### Bulk modulus, mean nearest-neighbour distance and Debye temperature of crystals of two elements

This table holds bulk modulus, mean nearest-neighbour distance and Debye temperature for 9 crystals of two elements, each obtained from rVV10 calculations run in Quantum ESPRESSO.

```
crystal            bulk modulus (GPa)  mean nearest-neighbour distance (Å)  elastic Debye temperature (K)
BN (wurtzite)                     360                                1.575                           1878
ScN (rock salt)                   198                                2.264                            879
AlRh (CsCl type)                  187                                2.618                            465
BP (zinc blende)                  158                                1.980                           1061
MgO (rock salt)                   153                                2.126                            904
InN (rock salt)                   151                                2.374                            471
MgS (zinc blende)                  57                                2.462                            369
CdS (zinc blende)                  56                                2.566                            208
LaIn (CsCl type)                   51                                3.436                            185
```

The Debye temperature ranges from 185 K for LaIn to 1878 K for BN. The mean nearest-neighbour distance and the Debye temperature tend to move in opposite directions across the table.

AlRh and MgS go against this: AlRh has the larger mean nearest-neighbour distance (2.618 Å against 2.462 Å), yet its Debye temperature is higher, 465 K against 369 K. The 3 crystals that contain nitrogen have a mean Debye temperature of 1076 K, the others one of 532 K.